This table gives calculated values of density of states near the Fermi level, lattice parameter c and volume per atom for 10 crystals of space group P6/mmm. The calculations were done with PW91 in GPAW. Unlike the other columns, the mean atomic mass is simply worked out from the formula of each crystal.

| crystal | DOS within 0.2 eV of the Fermi level (states/eV per atom) | c (Å) | mean atomic mass (u) | volume per atom (Å³) |
|---|---|---|---|---|
| ZrB2 | 0.101 | 3.541 | 37.61 | 10.249 |
| ScBe5 | 0.259 | 3.526 | 15.00 | 10.425 |
| ZrBe5 | 0.256 | 3.462 | 22.71 | 10.417 |
| HfB2 | 0.102 | 3.497 | 66.70 | 9.974 |
| LaGa2 | 0.540 | 4.452 | 92.79 | 24.248 |
| HfC2 | 0.280 | 3.219 | 67.50 | 9.755 |
| Si2Sn | 0.595 | 4.042 | 58.29 | 20.646 |
| HfGa2 | 0.370 | 3.303 | 105.98 | 17.638 |
| TiB2 | 0.137 | 3.231 | 23.16 | 8.560 |
| ScB2 | 0.310 | 3.521 | 22.19 | 10.015 |

Broadly speaking, where the volume per atom is larger, the lattice parameter c is larger as well. Not every pair follows this. The lattice parameter c of HfGa2 (3.303 Å) is smaller than that of ZrB2 (3.541 Å), even though HfGa2 has a larger volume per atom, 17.638 Å³ against 10.249 Å³. The lattice parameter c ranges from 3.219 Å for HfC2 up to 4.452 Å for LaGa2.